Using VASP 6.6.1, we computed the maximum atomic spin moments of 14 crystals that contain lead at the r2SCAN level. The results are listed in the table. The crystal structures used in these calculations had been relaxed beforehand with PBE+U. Unlike the other columns, the mean atomic mass does not result from the calculations and is obtained from the formula alone.

| crystal | structure | mean atomic mass (u) | max. spin moment of an atom (μB) |
|---|---|---|---|
| Sr3V2PbO9 | P-62c | 48 | 0.00 |
| V2Pb2O7 | Imma | 57 | 0.00 |
| SrNi2PbO6 | Amm2 | 51 | 0.96 |
| V3Pb2O9 | Cc | 51 | 1.00 |
| Ni3Ag2Pb2O6 | P-31m | 69 | 1.29 |
| Hf4Ni3PbO12 | Pm | 64 | 1.68 |
| Co2Re6PbO18 | R-3m | 64 | 2.05 |
| Cr3PbO4F6 | Fm-3m | 39 | 2.46 |
| Mn2FePb2O8 | P2_1/m | 54 | 3.56 |
| FeMoPbO5 | P-1 | 55 | 3.58 |
| FeSi2Pb2O7 | P-42_1m | 53 | 3.60 |
| Ta6FePb2O18 | Cm | 68 | 3.61 |
| MnPbF5 | C2/c | 51 | 3.75 |
| Fe2Ge4Pb3O14 | P321 | 54 | 3.97 |

Although the maximum atomic spin moment is almost identical for FeSi2Pb2O7 (3.60 μB) and Ta6FePb2O18 (3.61 μB), the mean atomic mass differs markedly, at 53 u and 68 u, respectively. The maximum atomic spin moment and the mean atomic mass vary largely independently of one another in the present data.